This table holds calculated bulk modulus, minimum optical phonon frequency and formation energy for 10 crystals that contain tungsten. The method is PBE+D3(BJ), the unnamed program.

```
crystal              bulk modulus (GPa)  min. optical phonon at Γ (cm⁻¹)  formation energy (eV/atom)
WMoO4 (Cm)                       104.72                            192.3                     −1.8996
WMoO4 (P-6m2)                    105.82                             24.1                     −1.8926
WMo3S8 (P-6m2)                    62.39                             22.5                     −1.0022
WMoS4 (P-6m2)                     63.25                             32.7                     −0.9884
TaNbW2Se4S4 (P-6m2)               58.06                             15.4                     −0.8770
ReW2MoS8 (Pmm2)                   58.39                             30.8                     −0.8383
ZrW3Se8 (P-6m2)                   50.76                             15.8                     −0.6638
WMoSe4 (P-6m2)                    56.47                             28.3                     −0.6202
WMoTe4 (P-6m2)                    48.42                             29.8                     −0.1661
WMoTe4 (Cm)                       47.84                             72.8                     −0.1613
```

As a rule, where the formation energy is higher, the bulk modulus is lower. WMoO4 (P-6m2) and WMoO4 (Cm) run against this: WMoO4 (P-6m2) has the higher formation energy (−1.8926 eV/atom against −1.8996 eV/atom), yet its bulk modulus is higher (105.82 GPa against 104.72 GPa). In the series WMoO4 (P-6m2) 105.82 GPa, WMoS4 63.25 GPa, WMoSe4 56.47 GPa, WMoTe4 (P-6m2) 48.42 GPa, one element moves down its group and the bulk modulus falls at each step.